Density of states near the Fermi level and mean nearest-neighbour distance for a set of films with (0001) faces

The table below lists the calculated density of states near the Fermi level and mean nearest-neighbour distance of 17 films with (0001) faces, obtained with PBE in SIESTA 5.4.2.

```
crystal         crystal structure                     film  DOS within 0.2 eV of the Fermi level (states/eV per atom)  mean nearest-neighbour distance (Å)
KLi2Bi(0001)                    –    8 Å, K at the surface                                                       0.08                               2.9787
Ga3Pt2(0001)                    –  10 Å, Ga at the surface                                                       0.25                               2.5972
CuAu2(0001)                 P-3m1                   20.1 Å                                                       0.27                               2.6946
Ag(0001)                        –  10 Å, Ag at the surface                                                       0.29                               2.8649
Mg3Au(0001)              P6_3/mmc                   17.1 Å                                                       0.35                               2.7787
AlAg(0001)                      –  10 Å, Al at the surface                                                       0.36                               2.8649
MgTl2(0001)                     –   7 Å, Tl at the surface                                                       0.44                               2.9604
Al(0001)                 P6_3/mmc                   16.2 Å                                                       0.47                               2.8442
MgIn2(0001)                     –   7 Å, In at the surface                                                       0.49                               2.9604
Ga2Pt2Ge(0001)                  –  10 Å, Ge at the surface                                                       0.52                               2.6196
Re(0001)                 P6_3/mmc                   11.2 Å                                                       0.61                               2.6925
VSi2(0001)                 P6_422                    8.4 Å                                                       1.00                               2.4901
Ti(0001)                      hcp                   16.2 Å                                                       1.41                               2.7990
Rh3W(0001)               P6_3/mmc                    6.5 Å                                                       1.47                               2.6396
Zr3Hf(0001)              P6_3/mmc                    5.1 Å                                                       1.68                               2.9326
TiTa(0001)                      –   9 Å, Ta at the surface                                                       1.78                               2.8773
Lu(0001)                      hcp                    8.2 Å                                                       1.88                               3.3510
```

The mean nearest-neighbour distance ranges from 2.4901 Å for VSi2(0001) up to 3.3510 Å for Lu(0001). No clear connection between mean nearest-neighbour distance and density of states near the Fermi level can be read from these values. Similar mean nearest-neighbour distance does not guarantee similar density of states near the Fermi level, as Ga2Pt2Ge(0001) (2.6196 Å, 0.52 states/eV per atom) and Rh3W(0001) (2.6396 Å, 1.47 states/eV per atom) show.